A look at mean nearest-neighbour distance and surface energy across films that contain oxygen

So what's in the table: 9 films that contain oxygen, with mean nearest-neighbour distance and surface energy for each, worked out using rigid-ion Morse in LAMMPS 22 Jul 2025.

<table>
<tr><th>crystal</th><th>crystal structure</th><th>film</th><th>mean nearest-neighbour distance (Å)</th><th>surface energy (J/m²)</th></tr>
<tr><td>Ba2ZrO4(100)</td><td>I4/mmm</td><td>8.3 Å</td><td>2.2621</td><td>1.195</td></tr>
<tr><td>TiO2(001)</td><td>Pbcn</td><td>9.8 Å</td><td>1.8778</td><td>1.730</td></tr>
<tr><td>Al2O3(10-11)</td><td>R-3c</td><td>5.9 Å</td><td>1.7685</td><td>2.229</td></tr>
<tr><td>SiO2(0001)</td><td>P3_221</td><td>16.3 Å</td><td>1.5667</td><td>2.586</td></tr>
<tr><td>Li2TiO3(010)</td><td>C2/c</td><td>8.6 Å</td><td>1.8963</td><td>2.107</td></tr>
<tr><td>Mg2ZnO3(001)</td><td>I4/mmm</td><td>6.3 Å</td><td>2.0999</td><td>1.100</td></tr>
<tr><td>MgSiO3(11-20)</td><td>R3c</td><td>9.8 Å</td><td>1.7194</td><td>1.681</td></tr>
<tr><td>TiGeO4(010)</td><td>Cmmm</td><td>16.3 Å</td><td>1.8766</td><td>1.736</td></tr>
<tr><td>MgZnO2(010)</td><td>Cm</td><td>8.1 Å</td><td>1.9423</td><td>1.273</td></tr>
</table>

Mean nearest-neighbour distance and surface energy mostly pull in opposite directions in this table. Li2TiO3(010) and MgSiO3(11-20) don't follow the trend. The mean nearest-neighbour distance of Li2TiO3(010) is 1.8963 Å, that of MgSiO3(11-20) 1.7194 Å, yet Li2TiO3(010) has the higher surface energy: 2.107 J/m² against 1.681 J/m².